**Calculated effective electron mass and elastic constant C44 for crystals with the cubic perovskite structure that contain bromine**

Using PBEsol in VASP 6.6.1, we calculated the effective electron mass and elastic constant C44 of 6 crystals with the cubic perovskite structure that contain bromine, which the table below summarizes.

```
crystal  electron mass (mₑ)  C44 (GPa)
CsCaBr3                0.33        8.0
RbPbBr3                0.19        3.2
KPbBr3                 0.19        2.8
RbCdBr3                0.15        9.4
CsCdBr3                0.14       11.0
CsGeBr3                0.07       10.7
```

Values of the effective electron mass lie between 0.07 mₑ, for CsGeBr3, and 0.33 mₑ, for CsCaBr3. A higher elastic constant C44 is, in most cases, accompanied by a smaller effective electron mass. Compared with KPbBr3, CsCaBr3 has a higher elastic constant C44 (8.0 GPa against 2.8 GPa) but a larger effective electron mass (0.33 mₑ against 0.19 mₑ), contrary to the trend.